### Table of substitution energy, distance to the site's neighbours, change in volume per atom and maximum atomic spin moment for chromium-doped crystals

For 11 chromium-doped crystals, the substitution energy, distance to the site's neighbours, change in volume per atom and maximum atomic spin moment were calculated with r2SCAN in the unnamed plane-wave code. The results are listed in the table below.

```
crystal    crystal structure                      defect  substitution energy (eV)  mean distance to neighbours (Å)  change in volume (%)  max. spin moment of an atom (μB)
AuSn               NiAs type  Cr-doped, cell of 32 atoms                       0.6                             2.83                 -0.60                               3.8
CdSe                wurtzite  Cr-doped, cell of 36 atoms                       1.0                             2.54                 -0.83                               3.7
ZnS                   P6_3mc  Cr-doped, cell of 32 atoms                       1.1                             2.38                  0.52                               3.5
CaF2                fluorite  Cr-doped, cell of 24 atoms                       5.3                             2.30                 -1.14                               3.4
Cu2ZnSnS4              I-42m  Cr-doped, cell of 40 atoms                       0.7                             2.38                  0.39                               3.4
MgO                rock salt  Cr-doped, cell of 54 atoms                       3.0                             2.15                  0.60                               3.3
Fe2Co3Ge               P-3m1  Cr-doped, cell of 36 atoms                       0.3                             2.53                 -0.04                               3.2
Ni                       fcc  Cr-doped, cell of 27 atoms                       0.3                             2.47                  0.95                               2.6
HfTi2VO8                Cmm2  Cr-doped, cell of 24 atoms                       2.9                             1.98                  0.87                               2.4
SiC                   P6_3mc  Cr-doped, cell of 48 atoms                       2.4                             1.95                  0.60                               1.8
Ta2O5                   Cmmm  Cr-doped, cell of 28 atoms                       5.1                             1.88                 -1.77                               0.9
```

Cr-doped AuSn has the largest maximum atomic spin moment in the table (3.8 μB). The smallest maximum atomic spin moment is found for Cr-doped Ta2O5 (0.9 μB). There is a general tendency for the distance to the site's neighbours to be larger where the maximum atomic spin moment is larger. The tendency does not hold for Cr-doped CaF2 and Cr-doped Ni. The maximum atomic spin moment of Cr-doped CaF2, 3.4 μB, is larger than that of Cr-doped Ni, 2.6 μB, but its distance to the site's neighbours, 2.30 Å, is smaller than the 2.47 Å of Cr-doped Ni. Another exception is Cr-doped ZnS. Its maximum atomic spin moment of 3.5 μB is larger than the 3.2 μB of Cr-doped Fe2Co3Ge, yet its distance to the site's neighbours, 2.38 Å, is smaller than that of Cr-doped Fe2Co3Ge (2.53 Å).

Energies of the defects refer to the neutral state and to exchange of atoms with the pure elements.